Listed below are density of states near the Fermi level and energy above the bulk of 9 sheets that contain tellurium. All values were calculated with PBE+D3(BJ) using VASP.

| crystal | form | DOS within 0.2 eV of the Fermi level (states/eV per atom) | energy above the bulk (J/m²) |
|---|---|---|---|
| Hf2Te2SeS | single layer | 0.19 | 0.43 |
| W4Te7Se | single layer | 0.20 | 0.58 |
| HfTeSe | 3 layers | 0.22 | 0.48 |
| ReMo3Te3S5 | 2 layers | 0.37 | 0.63 |
| ReWTe2S2 | 2 layers | 0.43 | 0.57 |
| FeTe | 3 layers | 0.62 | 0.63 |
| ScNbPTe2 | 3 layers | 0.70 | 0.63 |
| NiTe | 2 layers | 0.73 | 0.86 |
| TaTeSe | 2 layers | 0.89 | 0.64 |

The highest density of states near the Fermi level is that of TaTeSe, at 0.89 states/eV per atom, and the lowest is that of Hf2Te2SeS, at 0.19 states/eV per atom. Crystals with a higher energy above the bulk mostly have a higher density of states near the Fermi level as well. The tendency fails for W4Te7Se and HfTeSe: energy above the bulk 0.58 J/m² against 0.48 J/m², density of states near the Fermi level 0.20 states/eV per atom against 0.22 states/eV per atom. The crystal with the higher energy above the bulk, W4Te7Se, has the lower density of states near the Fermi level. With energy above the bulk 0.63 J/m² for ReMo3Te3S5 and 0.64 J/m² for TaTeSe, the two are close, yet their densities of states near the Fermi level differ clearly: 0.37 states/eV per atom against 0.89 states/eV per atom. For the 3 crystals that contain sulfur, the density of states near the Fermi level averages 0.33 states/eV per atom. The remaining crystals average 0.56 states/eV per atom.